**Films that contain iron and their calculated net spin moment per atom and density of states near the Fermi level**

Below are the net spin moment per atom and density of states near the Fermi level of 14 films that contain iron. They were calculated with PBEsol. The program was SIESTA.

```
crystal,crystal structure,film,net moment per atom (μB),DOS within 0.2 eV of the Fermi level (states/eV per atom)
AlFeCoNi(110),P4mm,8.1 Å,1.07,0.574
FeNiPt2(110),Pmmm,8.6 Å,1.09,1.067
LaFeGe3(100),I4mm,6.5 Å,0.32,0.772
LaFe2BiP(101),–,"7 Å, Bi at the surface",0.72,0.632
NbFeO4(010),Cmmm,10.1 Å,0.80,0.339
Al4FeCo(001),–,"13 Å, Fe at the surface",0.36,0.758
Fe3Co2(001),I4/mmm,21.1 Å,2.34,0.828
FeNi(110),P4/mmm,7.0 Å,1.69,1.044
Fe2Co(100),Fmmm,4.2 Å,2.48,1.324
MnFeNi(110),I4mm,5.2 Å,2.35,1.100
LiFeO2(001),I4_1/amd,6.1 Å,0.98,0.374
MnFe2Ni3(110),Pmmm,6.1 Å,1.82,0.960
GaFe3(110),Fm-3m,6.0 Å,1.78,0.900
Fe3Co5W2(010),–,"10 Å, W at the surface",1.28,1.268
```

The table shows a tendency. The net spin moment per atom mostly grows with the density of states near the Fermi level. Compare FeNiPt2(110) with Fe3Co2(001). The density of states near the Fermi level is higher for FeNiPt2(110) (1.067 states/eV per atom against 0.828 states/eV per atom). The net spin moment per atom is smaller for FeNiPt2(110) (1.09 μB against 2.34 μB). This runs against the tendency. LaFeGe3(100) and LiFeO2(001) form another exception. LaFeGe3(100) has the higher density of states near the Fermi level, at 0.772 states/eV per atom against 0.374 states/eV per atom. Yet its net spin moment per atom is smaller, at 0.32 μB against 0.98 μB. The largest net spin moment per atom belongs to Fe2Co(100). The smallest net spin moment per atom belongs to LaFeGe3(100).